The data set covers 14 films with (010) faces that contain silicon. For each crystal it gives surface energy and work function, calculated with PBE using VASP 6.6.1.

| crystal | crystal structure | film | surface energy (J/m²) | work function (eV) |
|---|---|---|---|---|
| TaIrSi2(010) | Pmn2_1 | 11.2 Å | 1.68 | 4.3 |
| YVSi2(010) | Pmc2_1 | 10.7 Å | 1.37 | 3.2 |
| NiPdSi2(010) | P2_1/m | 5.1 Å | 1.42 | 4.5 |
| ZrTiSi2(010) | P2_1/m | 7.4 Å | 1.81 | 3.7 |
| MoSiGe(010) | Cmmm | 8.1 Å | 1.58 | 4.4 |
| Si5GeC2(010) | Cm | 3.5 Å | 0.93 | 4.8 |
| TiVSi4(010) | Amm2 | 5.2 Å | 1.89 | 4.5 |
| NiSi(010) | Pmmn | 4.9 Å | 1.64 | 4.6 |
| TiPtSi(010) | Pnma | 9.5 Å | 2.24 | 4.7 |
| W3MoSi8(010) | Immm | 11.8 Å | 2.45 | 4.5 |
| HfVSi4(010) | Amm2 | 5.4 Å | 1.80 | 4.6 |
| Pd2SiGe(010) | Pmc2_1 | 6.3 Å | 1.35 | 4.3 |
| WSiGe(010) | Pmmn | 16.1 Å | 1.90 | 4.5 |
| RhSi(010) | P2_1/c | 6.9 Å | 1.68 | 4.6 |

The surface energy ranges from 0.93 J/m² for Si5GeC2(010) to 2.45 J/m² for W3MoSi8(010). Sorting by surface energy gives no clear order in work function. For the 3 crystals that contain titanium, the surface energy averages 1.98 J/m². For all others it averages 1.62 J/m². Compare ZrTiSi2(010) with HfVSi4(010). Their surface energies nearly match, at 1.81 J/m² and 1.80 J/m². Their work functions do not, at 3.7 eV and 4.6 eV.